**Calculated band gap, electron affinity and net spin moment per atom across films that contain oxygen**

We run the unnamed code with r2SCAN on 10 films that contain oxygen and report their calculated band gap, electron affinity and net spin moment per atom in the table.

| crystal | crystal structure | film | band gap (eV) | electron affinity (eV) | net moment per atom (μB) |
|---|---|---|---|---|---|
| TiFeO3(10-11) | R-3 | 8.3 Å | 0.2 | 3.862 | 0.80 |
| NiMoO4(110) | Cmcm | 4.7 Å | 1.3 | 5.828 | 0.33 |
| Nb2Cu3O8(010) | P-1 | 4.8 Å | 1.1 | 7.090 | 0.23 |
| TiCoO3(0001) | R-3 | 9.3 Å | 1.1 | 3.462 | 0.60 |
| Mn2As2O7(110) | C2/m | 10.4 Å | 1.6 | 4.171 | 0.91 |
| Ba2FeBiO6(110) | Fm-3m | 5.8 Å | 1.2 | 4.283 | 0.30 |
| LaGdO3(11-20) | – | 7 Å, La at the surface | 2.9 | 0.809 | 1.40 |
| Ba3IrO6(010) | C2/m | 6.0 Å | 0.8 | 2.712 | 0.30 |
| HfVO4(010) | Cmmm | 6.6 Å | 0.1 | 5.228 | 0.17 |
| CuWO4(001) | P2/c | 5.0 Å | 1.1 | 6.539 | 0.17 |

A larger electron affinity tends to go with a smaller net spin moment per atom in this set. An exception is Mn2As2O7(110), whose electron affinity of 4.171 eV is larger than that of Ba3IrO6(010) (2.712 eV), while its net spin moment per atom, 0.91 μB, is larger than that of Ba3IrO6(010), 0.30 μB.